### Calculated maximum shift of a host atom, density of states near the Fermi level and defect formation energy for titanium vacancies

The table below gives the maximum shift of a host atom, density of states near the Fermi level and defect formation energy of 8 titanium vacancies, calculated with PBEsol in the unnamed plane-wave code.

| crystal | crystal structure | defect | max. shift of a host atom (Å) | DOS within 0.4 eV of the Fermi level (states/eV per atom) | defect formation energy (eV) |
|---|---|---|---|---|---|
| TiTaCN | R3m | Ti vacancy, cell of 27 atoms | 0.127 | 0.3 | 4.319 |
| HfTi2CN2 | Imm2 | Ti vacancy (site 2 of 2), cell of 29 atoms | 0.137 | 0.3 | 4.778 |
| TiTaSi4 | F222 | Ti vacancy, cell of 47 atoms | 0.142 | 0.3 | 4.001 |
| TiAlO3 | R3c | Ti vacancy, cell of 39 atoms | 0.187 | 0.3 | 0.617 |
| ThTiB4 | Cmmm | Ti vacancy, cell of 23 atoms | 0.157 | 0.4 | 4.341 |
| TiAl2 | Cmmm | Ti vacancy, cell of 35 atoms | 0.114 | 0.5 | 2.209 |
| Ti7TaC4 | R3m | Ti vacancy (site 3 of 3), cell of 23 atoms | 0.074 | 0.6 | 4.824 |
| TiW | P2_1/m | Ti vacancy, cell of 31 atoms | 0.255 | 1.2 | 3.041 |

Within this set, knowing the defect formation energy of a crystal says little about its density of states near the Fermi level.